In this table you will find 10 crystals of two elements. I computed their shortest interatomic distance and density with PBE, running the unnamed code. One column differs from the others: the mean atomic mass is given by the formula, not by the calculations.

| crystal | shortest distance (Å) | density (g/cm³) | mean atomic mass (u) |
|---|---|---|---|
| CaC6 (R-3m) | 1.447 | 2.53 | 16.0 |
| Be3As2 (P-3m1) | 2.265 | 4.28 | 35.4 |
| VBr3 (ReO3 type) | 2.543 | 3.67 | 72.7 |
| YbSi2 (fluorite) | 2.796 | 5.65 | 76.4 |
| AgBr (rock salt) | 2.920 | 6.26 | 93.9 |
| NbRu (P2/m) | 2.704 | 10.09 | 97.0 |
| LaAs (rock salt) | 3.097 | 5.98 | 106.9 |
| BiSb (CsCl type) | 3.373 | 9.30 | 165.4 |
| BiSb (wurtzite) | 2.990 | 6.42 | 165.4 |
| TlPt (P6/mmm) | 2.749 | 13.31 | 199.7 |

- Broadly, I see mean atomic mass and shortest interatomic distance rising and falling together here, in the sense that a higher mean atomic mass tends to come with a larger shortest interatomic distance.
- I would point to TlPt and LaAs as a case that goes against this. Although TlPt has the higher mean atomic mass (199.7 u, compared with 106.9 u), its shortest interatomic distance (2.749 Å) is smaller than that of LaAs (3.097 Å).
- Here is another case that does not fit. Compared with YbSi2, NbRu has the higher mean atomic mass, 97.0 u against 76.4 u, and still its shortest interatomic distance is smaller: 2.704 Å as opposed to 2.796 Å.